This table collects calculated mean nearest-neighbour distance, work function and surface energy for 8 films with (100) faces, obtained with vdW-DF-cx in SIESTA 5.4.2.

| crystal | crystal structure | film | mean nearest-neighbour distance (Å) | work function (eV) | surface energy (J/m²) |
|---|---|---|---|---|---|
| NbCrN(100) | P4/nmm | 6.0 Å | 2.00 | 3.60 | 3.6 |
| TiNbO4(100) | Cmmm | 6.6 Å | 1.91 | 4.82 | 0.9 |
| Y2Pd2Pb(100) | P4/mbm | 7.7 Å | 2.85 | 2.79 | 1.5 |
| TiIrO4(100) | Cmmm | 12.8 Å | 1.92 | 5.91 | 1.7 |
| Li2Sn5(100) | P4/mbm | 5.1 Å | 2.94 | 3.72 | 0.6 |
| ReMo2(100) | Fmmm | 4.7 Å | 2.56 | 3.76 | 4.0 |
| HfCoNiSi2(100) | I-4m2 | 3.7 Å | 2.27 | 4.30 | 2.6 |
| CrO2(100) | P4_2/mnm | 11.0 Å | 1.85 | 6.01 | 1.4 |

No clear trend links the surface energy to the work function here.